# Calculated maximum atomic spin moment and maximum gap near the Fermi level of silicon vacancies

We start with a table of 14 silicon vacancies. Its columns show the maximum atomic spin moment and maximum gap near the Fermi level, each calculated with CP2K 2026.2 at the PBE level. The crystal structures used here had already been relaxed with PBEsol, which is a different method.

| crystal | crystal structure | defect | max. spin moment of an atom (μB) | max. gap near the Fermi level (eV) |
|---|---|---|---|---|
| Si5GeN8 | R-3m | Si vacancy (4-fold site), cell of 27 atoms | 0.0 | 2.1 |
| TiSiO4 | Cmmm | Si vacancy, cell of 23 atoms | 1.0 | 1.3 |
| HfSiC2 | R3m | Si vacancy, cell of 27 atoms | 0.5 | 0.5 |
| Ge2SiN4 | I-42d | Si vacancy, cell of 27 atoms | 0.8 | 1.5 |
| HfSi4GeN8 | I-4 | Si vacancy, cell of 27 atoms | 0.9 | 1.6 |
| Zn2SiO4 | I-42d | Si vacancy, cell of 27 atoms | 0.8 | 1.8 |
| NbInSi2O8 | I-4m2 | Si vacancy (site 2 of 2), cell of 35 atoms | 0.8 | 2.5 |
| Si3N4 | I-43d | Si vacancy, cell of 27 atoms | 0.7 | 3.2 |
| Si3Ge2SnN8 | Pm | Si vacancy (site 1 of 3), cell of 27 atoms | 0.0 | 2.3 |
| Si3GeO8 | C2 | Si vacancy (site 2 of 2), cell of 23 atoms | 1.0 | 2.9 |
| Si3Ge3N8 | Pm | Si vacancy (site 1 of 3), cell of 27 atoms | 1.0 | 2.1 |
| TiSi3C4 | Pmm2 | Si vacancy (site 2 of 2), cell of 31 atoms | 0.8 | 0.4 |
| LaNbSi2O8 | I-4m2 | Si vacancy (site 1 of 2), cell of 35 atoms | 0.6 | 1.9 |
| ZrHfSi2O8 | I-4m2 | Si vacancy (site 1 of 2), cell of 35 atoms | 0.9 | 3.6 |

The largest maximum gap near the Fermi level in this table is that of the Si vacancy in ZrHfSi2O8, 3.6 eV, while the smallest is that of the Si vacancy in TiSi3C4, 0.4 eV. Sorting the table by maximum gap near the Fermi level does not put the maximum atomic spin moment into any recognisable order.